Point defects in crystals that contain nickel: change in volume per atom and density of states near the Fermi level

Below are calculated values of change in volume per atom and density of states near the Fermi level for 10 point defects in crystals that contain nickel. The calculations used PBE in CP2K 2026.2.

| crystal | crystal structure | defect | change in volume (%) | DOS within 0.4 eV of the Fermi level (states/eV per atom) |
|---|---|---|---|---|
| AlNi | R-3m | 25% Co | −0.6 | 0.67 |
| Cd2Ni3Sn2 | C2/m | 10% In | −0.1 | 0.64 |
| AlTlNi6N2 | P4/mmm | 16.7% Zn | 6.5 | 0.63 |
| NiAsSe | P2_13 | Te-doped, cell of 24 atoms | 1.8 | 0.51 |
| Al3Ni5 | Cmmm | 5% Cu, −2% biaxial strain in the (001) plane | 0.4 | 0.50 |
| Al3Ni | Cmmm | 12.5% Pd | 1.1 | 0.43 |
| NiSi2 | fluorite | 25% Zn | 7.7 | 0.41 |
| LuNi2B2C | I4/mmm | 25% Al | 3.7 | 0.35 |
| NiPdSiGe | Pmm2 | 25% Sn | 3.5 | 0.32 |
| Ni3PdSi4 | Pm | 25% In | 9.4 | 0.31 |

Crystals with a larger change in volume per atom mostly have a lower density of states near the Fermi level. The tendency has exceptions. AlTlNi6N2 with 16.7% Zn and Al3Ni with 12.5% Pd do not fit the tendency. The change in volume per atom is 6.5 % for AlTlNi6N2 with 16.7% Zn and 1.1 % for Al3Ni with 12.5% Pd. The density of states near the Fermi level is 0.63 states/eV per atom for AlTlNi6N2 with 16.7% Zn and 0.43 states/eV per atom for Al3Ni with 12.5% Pd, so the density of states near the Fermi level of AlTlNi6N2 with 16.7% Zn is higher. One more exception comes from NiSi2 with 25% Zn and NiPdSiGe with 25% Sn. Although the change in volume per atom of NiSi2 with 25% Zn is larger at 7.7 %, compared with 3.5 % for NiPdSiGe with 25% Sn, the density of states near the Fermi level of NiSi2 with 25% Zn is higher at 0.41 states/eV per atom, compared with 0.32 states/eV per atom for NiPdSiGe with 25% Sn.